The table below lists electron affinity, band gap and ionisation energy for 15 films that contain oxygen. All values were calculated at the PBE level with SIESTA. The crystal structures had been relaxed with PBEsol before these calculations.

```
crystal           crystal structure    film  electron affinity (eV)  band gap (eV)  ionisation energy (eV)
AlGaO3(100)                    C2/m  17.5 Å                    3.65          3.171                    6.82
SiGeO4(100)                  Pmn2_1   7.0 Å                    5.90          0.914                    6.82
ZrGeO4(010)                    Cmmm  10.0 Å                    6.18          0.634                    6.81
CdSnO3(11-20)                   R-3   5.5 Å                    5.20          1.408                    6.60
NbVO5(010)                       Cm   3.7 Å                    4.38          2.177                    6.56
TiO2(001)                  I4_1/amd   9.6 Å                    4.53          1.448                    5.98
LaClO(100)                   P4/nmm  10.2 Å                    1.19          4.133                    5.32
Ba2Bi2Se3O2(010)               C2/m   4.2 Å                    2.39          2.416                    4.81
Mg2ZnSnO4(110)                 I4mm   8.7 Å                    2.67          2.011                    4.68
VCrO4(110)                     Cmcm  13.8 Å                    4.41          0.219                    4.62
Ti3O5(001)                     Cmcm   5.0 Å                    3.76          0.827                    4.59
AlAuO2(11-20)                  R-3m   7.2 Å                    3.79          0.733                    4.52
BaSrZn2S2O2(010)               Amm2   5.8 Å                    2.07          2.287                    4.35
Ba3In2O6(101)                I4/mmm  12.3 Å                    3.07          1.075                    4.15
Y2O3(0001)                     R-3c   7.5 Å                    0.85          3.206                    4.05
```

The band gap and the electron affinity broadly move in opposite directions: a larger band gap usually comes with a smaller electron affinity. A counterexample is CdSnO3(11-20) against AlAuO2(11-20): its band gap is larger (1.408 eV against 0.733 eV), but its electron affinity of 5.20 eV is larger than the 3.79 eV of AlAuO2(11-20). AlGaO3(100) (band gap 3.171 eV) and Y2O3(0001) (band gap 3.206 eV) are nearly matched in band gap. Their electron affinities, 3.65 eV and 0.85 eV, are not.